## Calculated volume per atom and transverse speed of sound of crystals that contain zinc

The table below lists the volume per atom and transverse speed of sound of 7 crystals that contain zinc, as calculated with PBEsol in SIESTA.

```
crystal            structure  volume per atom (Å³)  transverse speed of sound (km/s)
ZnCdSeO           I2_12_12_1                18.938                               1.7
KZnF3       cubic perovskite                13.393                               3.1
ZnIn2               fluorite                23.053                               1.5
ZnInCdCuS4               I-4                21.572                               2.3
Zn2NiCuS8                P-1                15.771                               3.2
Zn2CdHgS4              P-42m                22.255                               2.0
YZn                CsCl type                21.641                               2.5
```

The largest volume per atom in the table belongs to ZnIn2 (23.053 Å³). The smallest belongs to KZnF3 (13.393 Å³). The data indicate that transverse speed of sound and volume per atom tend to move in opposite directions. A higher transverse speed of sound is mostly accompanied by a smaller volume per atom. One exception is YZn, compared with ZnCdSeO. Although the transverse speed of sound of YZn is higher (2.5 km/s against 1.7 km/s), its volume per atom (21.641 Å³) is larger than that of ZnCdSeO (18.938 Å³).